Computed density, volume per atom, band gap and formation energy of crystals that contain iodine

The density, volume per atom, band gap and formation energy of 9 crystals that contain iodine were calculated with PBE+D3(BJ) in ABINIT and are listed below.

| crystal | density (g/cm³) | volume per atom (Å³) | band gap (eV) | formation energy (eV/atom) |
|---|---|---|---|---|
| Mg4I3Br5 (Cm) | 4.119 | 29.5 | 3.7 | -1.596 |
| Mg4I5Br3 (Cm) | 4.305 | 31.2 | 3.6 | -1.509 |
| K2CaH2I2 (P4/mmm) | 2.788 | 31.8 | 3.5 | -1.113 |
| Sb2IBrO2 (P4mm) | 6.216 | 21.5 | 1.3 | -1.077 |
| LiAuICl (Pmm2) | 5.785 | 26.3 | 1.3 | -0.831 |
| As2IBrO2 (P4mm) | 5.702 | 18.9 | 0.4 | -0.726 |
| SrPbAsI (Pmm2) | 4.561 | 45.2 | 0.2 | -0.703 |
| MgB2I8 (P-3m1) | 4.086 | 39.2 | 0.8 | -0.398 |
| P5I2 (R-3m) | 4.603 | 21.1 | 0.0 | 0.140 |

Range of the formation energy: from -1.596 eV/atom for Mg4I3Br5 to 0.140 eV/atom for P5I2. The band gap tends to be smaller where the formation energy is higher. An exception: the formation energy of MgB2I8 is higher than that of As2IBrO2 (-0.398 eV/atom against -0.726 eV/atom), but its band gap is larger (0.8 eV against 0.4 eV).